Table of surface energy, mean nearest-neighbour distance and electron affinity for films with (001) faces

This file holds surface energy, mean nearest-neighbour distance and electron affinity for 9 films with (001) faces. The values come from r2SCAN+D3(BJ) calculations run in the unnamed plane-wave code.

```
crystal        crystal structure    film  surface energy (J/m²)  mean nearest-neighbour distance (Å)  electron affinity (eV)
CO2(001)                P4_12_12  16.9 Å                   -0.4                                 1.35                    3.12
Sr5TeSe4(001)               I4/m  12.6 Å                    0.5                                 3.10                    2.15
Ag2SeO4(001)                Fddd  12.5 Å                    0.5                                 1.86                    5.40
Li9Bi2Sb(001)               Immm  14.0 Å                    0.7                                 2.75                    2.81
Na2Be2O3(001)             P2_1/c  12.3 Å                    1.2                                 1.77                    1.16
Ca2PN3(001)                 Cmce   5.6 Å                    1.5                                 1.85                    1.55
HfO2(001)                 P2_1/c   5.2 Å                    1.7                                 1.98                    2.64
ScN(001)               rock salt   6.8 Å                    1.7                                 2.19                    3.07
SiO2(001)                 rutile   6.7 Å                    3.3                                 1.70                    3.84
```

The surface energy does not follow the electron affinity in any clear way in these data. Compare CO2(001) (electron affinity 3.12 eV, surface energy -0.4 J/m²) with ScN(001) (electron affinity 3.07 eV, surface energy 1.7 J/m²). The electron affinity is close, the surface energy is clearly different.